The table lists the volume per atom, minimum optical phonon frequency and maximum zone-centre phonon frequency without LO shift of 13 crystals that contain vanadium. All values were calculated with PET-OMAD-S in UPET.

| crystal | volume per atom (Å³) | min. optical phonon at Γ (cm⁻¹) | max. phonon at Γ, no LO shift (cm⁻¹) |
|---|---|---|---|
| VWC (I-4m2) | 11.634 | 114 | 830 |
| Zr2VCN2 (P3m1) | 10.861 | 144 | 630 |
| Ta2Nb2VN5 (P-6m2) | 10.242 | 82 | 624 |
| Sr2VInS6 (Pmm2) | 23.873 | 26 | 453 |
| V2C (CdI2 type) | 10.560 | 236 | 697 |
| TiVGe2 (Cmmm) | 14.729 | -62 | 313 |
| TiVSi2 (Cmmm) | 13.392 | 43 | 397 |
| Li2TaVSe6 (R3) | 20.311 | 46 | 334 |
| V2WC3 (P-62c) | 9.413 | 187 | 772 |
| HfV5CN5 (P3m1) | 9.023 | 91 | 699 |
| TiTa2VSi4 (Pmm2) | 14.631 | 105 | 433 |
| Hf2Ti2VN5 (R-3m) | 9.956 | 102 | 606 |
| HfVWC2 (R3m) | 11.792 | 90 | 678 |

Of all entries, Sr2VInS6 had the largest volume per atom, at 23.873 Å³, and HfV5CN5 the smallest, at 9.023 Å³. In most pairs of crystals, the one with the higher maximum zone-centre phonon frequency without LO shift had the smaller volume per atom. VWC and Hf2Ti2VN5 did not fit this. The maximum zone-centre phonon frequency without LO shift of VWC was higher (830 cm⁻¹ against 606 cm⁻¹), but its volume per atom, 11.634 Å³, was larger than the 9.956 Å³ of Hf2Ti2VN5. The 6 crystals that contain carbon averaged 10.547 Å³ in volume per atom, while all other crystals averaged 15.305 Å³.

Where the phonon table showed a negative frequency, that frequency was in fact imaginary, and the structure was therefore not stable in this form.